Mean nearest-neighbour distance and surface energy of films with (10-10) faces

We calculated the mean nearest-neighbour distance and surface energy of 9 films with (10-10) faces with PET-OMat-S, using UPET 0.3.1. The table collects the results.

```json
[
  {"crystal": "LiZrTa(10-10)", "crystal structure": "P6_3/mmc", "film": "12.4 Å", "mean nearest-neighbour distance (Å)": 2.736, "surface energy (J/m²)": 1.394},
  {"crystal": "ZnNiTe2(10-10)", "crystal structure": "P-3m1", "film": "7.3 Å", "mean nearest-neighbour distance (Å)": 2.657, "surface energy (J/m²)": 0.197},
  {"crystal": "ZnCu5(10-10)", "crystal structure": "P-3m1", "film": "4.4 Å", "mean nearest-neighbour distance (Å)": 2.480, "surface energy (J/m²)": 1.383},
  {"crystal": "AcN(10-10)", "crystal structure": "wurtzite", "film": "7.3 Å", "mean nearest-neighbour distance (Å)": 2.392, "surface energy (J/m²)": 0.608},
  {"crystal": "CdZnS2(10-10)", "crystal structure": "P6_3mc", "film": "6.9 Å", "mean nearest-neighbour distance (Å)": 2.341, "surface energy (J/m²)": 0.381},
  {"crystal": "HfN(10-10)", "crystal structure": "NiAs type", "film": "10.8 Å", "mean nearest-neighbour distance (Å)": 2.230, "surface energy (J/m²)": 1.538},
  {"crystal": "Sc2InN3(10-10)", "crystal structure": "P-3m1", "film": "5.6 Å", "mean nearest-neighbour distance (Å)": 2.058, "surface energy (J/m²)": 2.402},
  {"crystal": "Al5GaN6(10-10)", "crystal structure": "P31m", "film": "14.1 Å", "mean nearest-neighbour distance (Å)": 1.874, "surface energy (J/m²)": 2.246},
  {"crystal": "AlN(10-10)", "crystal structure": "wurtzite", "film": "8.1 Å", "mean nearest-neighbour distance (Å)": 1.831, "surface energy (J/m²)": 2.139}
]
```

The mean nearest-neighbour distance ranges from 1.831 Å for AlN(10-10) up to 2.736 Å for LiZrTa(10-10). Crystals with a higher surface energy mostly have a smaller mean nearest-neighbour distance. Compare LiZrTa(10-10) and CdZnS2(10-10). The surface energy of LiZrTa(10-10) is higher, 1.394 J/m² against 0.381 J/m², but its mean nearest-neighbour distance is larger: 2.736 Å against 2.341 Å.